Using GPAW at the TASK level, we obtain the minimum direct gaps for 17 crystals that contain tin. The table below summarizes them. Before these calculations, we relax the crystal structures with rev-vdW-DF2. We derive the mean atomic mass from the formula alone, not from the calculations.

\begin{tabular}{lrrr}
\hline
crystal & structure & minimum direct gap (eV) & mean atomic mass (u) \\
\hline
SnPbTeSe & Pmn2\_1 & 1.195 & 133.1 \\
Sn3Pb5TeSe7 & Pm & 0.665 & 129.5 \\
Sn2SbS2I3 & Cmc2\_1 & 1.386 & 100.5 \\
GeSnTeSe & Pm & 1.120 & 99.5 \\
GeSnTeSe & Pmn2\_1 & 1.067 & 99.5 \\
PbSnS2 & Cm & 0.604 & 97.5 \\
Sn8Se7S & Cm & 1.626 & 95.9 \\
Ge2Sn2TeSe3 & Pm & 1.155 & 93.4 \\
SnPbO2 & P4mm & 3.045 & 89.5 \\
Ge5Sn3TeSe7 & Pm & 1.170 & 87.5 \\
Sn2SeS & P2\_1/m & 1.638 & 87.1 \\
SnPSe3 & C2/m & 1.413 & 77.3 \\
MgSnSe2 & P4mm & 1.786 & 75.2 \\
BaSnO2 & P4mm & 1.740 & 72.0 \\
GeSnO2 & Cm & 2.884 & 55.8 \\
GeSnO2 & Cmc2\_1 & 3.164 & 55.8 \\
MgSnO2 & P4mm & 3.707 & 43.8 \\
\hline
\end{tabular}

Among these crystals, MgSnO2 has the largest minimum direct gap, 3.707 eV, and PbSnS2 the smallest, 0.604 eV. A higher mean atomic mass tends to go with a smaller minimum direct gap in this table. One exception concerns SnPbTeSe and PbSnS2: SnPbTeSe has the higher mean atomic mass, 133.1 u compared with 97.5 u, but its minimum direct gap, 1.195 eV, is larger than the 0.604 eV of PbSnS2. The tendency fails again for Sn2SbS2I3 and Ge2Sn2TeSe3. Sn2SbS2I3 has the higher mean atomic mass, 100.5 u against 93.4 u, while its minimum direct gap of 1.386 eV remains larger than the 1.155 eV we find for Ge2Sn2TeSe3.